## Calculated volume per atom and formation energy of crystals of space group P4/mmm

For 7 crystals of space group P4/mmm, the volume per atom and formation energy were calculated in VASP at the PBEsol level and are listed in the table. Mean atomic masses come directly from the formulas, not from the calculations.

| crystal | volume per atom (Å³) | formation energy (eV/atom) | mean atomic mass (u) |
|---|---|---|---|
| ZrCd2SnO6 | 13.32 | -1.69 | 53.1 |
| CaSnBi2 | 28.51 | -0.43 | 144.2 |
| Sr2CaTa3O9 | 12.90 | -2.95 | 60.1 |
| Nb2CoRu | 14.72 | -0.11 | 86.5 |
| Re6GeSnC2 | 13.68 | 0.51 | 133.3 |
| SrAl2SnO6 | 10.28 | -2.40 | 35.6 |
| ZrAl2PbO6 | 10.14 | -2.63 | 44.8 |

The volume per atom and the mean atomic mass tend to rise together: where the volume per atom is larger, the mean atomic mass is usually higher. ZrCd2SnO6 goes against this tendency. Its volume per atom is larger than that of Sr2CaTa3O9 (13.32 Å³ against 12.90 Å³), yet its mean atomic mass is lower (53.1 u against 60.1 u). Across the table the volume per atom ranges from 10.14 Å³ for ZrAl2PbO6 to 28.51 Å³ for CaSnBi2.

These calculations say nothing about whether each crystal can be made. Some of them have never been more than hypothetical.